# Results for point defects in crystals that contain oxygen: maximum gap near the Fermi level and maximum atomic spin moment

Listed below are the maximum gap near the Fermi level and maximum atomic spin moment of 11 point defects in crystals that contain oxygen, as calculated with HSE06+D3(BJ) in the unnamed code. The atomic positions and cell shapes were relaxed with PBE first.

\begin{tabular}{lrrrr}
\hline
crystal & crystal structure & defect & max. gap near the Fermi level (eV) & max. spin moment of an atom (μB) \\
\hline
Al2O3 & C2/m & Al vacancy (6-fold site), cell of 29 atoms & 4.83 & 0.6 \\
AlInO3 & P6\_3/mmc & Mg-doped, cell of 30 atoms & 3.35 & 0.2 \\
AlGa2InO6 & Cm & Zn-doped, cell of 30 atoms & 2.90 & 0.4 \\
SrCeO3 & P3m1 & Sc-doped, cell of 30 atoms & 2.71 & 0.3 \\
NaSr2LaTi4O12 & P-42m & Na-on-Ti antisite, cell of 40 atoms & 2.66 & 0.5 \\
MgZnCdO3 & P3m1 & Cu-doped, cell of 24 atoms & 2.37 & 0.7 \\
TiO2 & C2/m & Ti vacancy (6-fold site), cell of 35 atoms & 2.03 & 0.9 \\
MgZnCd2S2O2 & Amm2 & Cd vacancy, cell of 31 atoms & 2.00 & 0.4 \\
TaNbAl2N4O2 & P1 & Al vacancy (site 1 of 2), cell of 29 atoms & 1.77 & 0.6 \\
Zr2TeSO2 & P2\_1 & N-doped, cell of 24 atoms & 1.73 & 0.2 \\
NaNbO3 & R3c & N-doped, cell of 30 atoms & 1.05 & 0.6 \\
\hline
\end{tabular}

Knowing the maximum atomic spin moment of a crystal here does not tell you much about its maximum gap near the Fermi level.